## Density of states near the Fermi level and mean nearest-neighbour distance of crystals that contain copper, calculated

Scope: 6 crystals that contain copper. Quantities: density of states near the Fermi level and mean nearest-neighbour distance. All were calculated with PBE+D3 in Quantum ESPRESSO.

| crystal | structure | DOS within 0.2 eV of the Fermi level (states/eV per atom) | mean nearest-neighbour distance (Å) |
|---|---|---|---|
| Cu3As | Cu3Au type | 0.286 | 2.61 |
| CdCuSb | half-Heusler | 0.311 | 2.72 |
| Cu3Au | Cu3Au type | 0.282 | 2.63 |
| AlCu | P4/mmm | 0.323 | 2.58 |
| MgCuSb | half-Heusler | 0.140 | 2.66 |
| CaCuO2 | P4/mmm | 0.179 | 2.07 |

CdCuSb has the largest mean nearest-neighbour distance in the table, at 2.72 Å. CaCuO2 has the smallest, at 2.07 Å. The density of states near the Fermi level does not follow the mean nearest-neighbour distance in any clear way in this set.